Crystals that contain cadmium compared by density, band gap and mean nearest-neighbour distance

We calculated the density, band gap and mean nearest-neighbour distance of 19 crystals that contain cadmium with OFR2, using VASP 6.6.1, and list them in the table.

```
crystal	structure	density (g/cm³)	band gap (eV)	mean nearest-neighbour distance (Å)
Cd4SeS3	Cm	5.042	1.07	2.5429
ZnCd5O6	R32	6.812	0.00	2.1369
Cd2TeSe	P-4m2	5.758	0.69	2.6937
Cd4TeSeS2	Cm	5.357	0.62	2.5852
CdSe	rock salt	7.083	0.00	2.8203
CdPt	P4/mmm	15.177	0.00	2.8419
MgCdTe2	Cm	4.855	1.80	2.7803
Cd4TeSe3	P-43m	5.701	0.69	2.6660
Al2GaCd3As3Se3	Cm	5.097	1.06	2.4773
CdCN2	R-3m	4.807	2.28	1.5229
CdS	wurtzite	4.806	1.26	2.5297
CdSe	zinc blende	5.635	0.75	2.6360
InCd2N	R-3m	7.935	0.00	2.5285
CdAu2SiTe4	I-42m	7.175	0.00	2.6284
CdS	P6_3mc	4.791	1.20	2.5331
Zn5CdO6	R32	6.160	0.54	1.9879
ZnCdO2	P-6m2	6.418	0.00	2.1296
CdSe	wurtzite	5.623	0.81	2.6366
MgCdS2	Cm	3.547	2.23	2.4542
```

The comparison of CdCN2 with CdS (wurtzite) shows that a similar density (4.807 g/cm³ and 4.806 g/cm³) does not imply a similar band gap (2.28 eV and 1.26 eV). Crystals with a higher density tend to have a smaller band gap.

MgCdTe2 and CdS (P6_3mc) provide a counterexample. The density of MgCdTe2 is higher (4.855 g/cm³ against 4.791 g/cm³), but the band gap of MgCdTe2 is larger (1.80 eV against 1.20 eV). If we separate the 3 crystals that contain oxygen from the rest, their mean band gap is 0.18 eV, compared with 0.90 eV for the rest.